## Change in volume per atom and density of states near the Fermi level of point defects in crystals that contain gallium

The data cover 12 point defects in crystals that contain gallium. For each one the table gives the change in volume per atom and density of states near the Fermi level. We calculated them with r2SCAN, using the unnamed code.

\begin{tabular}{lrrrr}
\hline
crystal & crystal structure & defect & change in volume (\%) & DOS within 0.4 eV of the Fermi level (states/eV per atom) \\
\hline
AlGa3AsN3 & P3m1 & 5.56\% C & -0.2 & 0.1 \\
Ga2SbAs & R3m & Sn-doped, cell of 32 atoms & -0.2 & 0.1 \\
Ga2BiSb & R3m & 14.3\% Te & 0.7 & 0.1 \\
Ga4In2Sb5As & Pm & Pb-doped, cell of 24 atoms & 1.7 & 0.1 \\
Zr5Ga2C3 & R-3m & Ta-doped, cell of 30 atoms & -1.3 & 0.3 \\
Ba5Ga5Sn & P-6m2 & Hf-doped, cell of 33 atoms & -3.5 & 0.4 \\
GaFeCo2 & Heusler & Ni-doped, cell of 32 atoms & 0.3 & 0.4 \\
Nb2GaC & P6\_3/mmc & Al-doped, cell of 32 atoms & 0.1 & 0.4 \\
Al2GaCo3 & P4/mmm & Cu-doped, cell of 24 atoms & -0.6 & 0.4 \\
Ti2GaN & P6\_3/mmc & Al-doped, cell of 32 atoms & 0.2 & 0.4 \\
LaMgGa & P-62m & Li-doped, cell of 27 atoms & -0.6 & 0.4 \\
GaFe3 & Fm-3m & 12.5\% Sn & 1.6 & 0.8 \\
\hline
\end{tabular}

The largest change in volume per atom belongs to Pb-doped Ga4In2Sb5As (1.7 %). The smallest change in volume per atom belongs to Hf-doped Ba5Ga5Sn (-3.5 %). Knowing the density of states near the Fermi level of a crystal here does not help predict its change in volume per atom. The 3 crystals that contain antimony have a mean change in volume per atom of 0.7 %. The others have a mean of -0.4 %.